### Table of formation energy and minimum direct gap for crystals of space group F-43m that contain oxygen

This table gives the formation energy and minimum direct gap for 10 crystals of space group F-43m that contain oxygen. The values come from calculations with r2SCAN, done in GPAW 26.7.0. The mean atomic mass is not a result of the calculations. It follows from the formula.

| crystal | formation energy (eV/atom) | mean atomic mass (u) | minimum direct gap (eV) |
|---|---|---|---|
| BaSrZrSnO6 | −3.038 | 53 | 5.1 |
| SrCaZrSnO6 | −2.967 | 43 | 4.7 |
| SnSiO4 | −2.114 | 35 | 3.9 |
| SrZrSnPbO6 | −2.586 | 60 | 3.8 |
| NaLaHfPbO6 | −2.509 | 64 | 3.3 |
| BaNaHfNbO6 | −3.177 | 53 | 2.9 |
| LaAgPbTeO6 | −1.563 | 68 | 0.9 |
| BaLaAgTeO6 | −2.040 | 61 | 0.8 |
| SrLaAgTeO6 | −2.016 | 56 | 0.7 |
| CaLaAgTeO6 | −1.937 | 51 | 0.6 |

Of all crystals in the table, BaSrZrSnO6 has the largest minimum direct gap, at 5.1 eV. The smallest minimum direct gap belongs to CaLaAgTeO6, at 0.6 eV. The table shows an inverse link. A larger minimum direct gap mostly comes with a lower formation energy. SnSiO4 and BaNaHfNbO6 go against this tendency. The minimum direct gap of SnSiO4 is larger, 3.9 eV against 2.9 eV. Yet its formation energy is higher, −2.114 eV/atom against −3.177 eV/atom. The mean minimum direct gap is 0.8 eV for the 4 crystals that contain tellurium. It is 3.9 eV for the remaining crystals.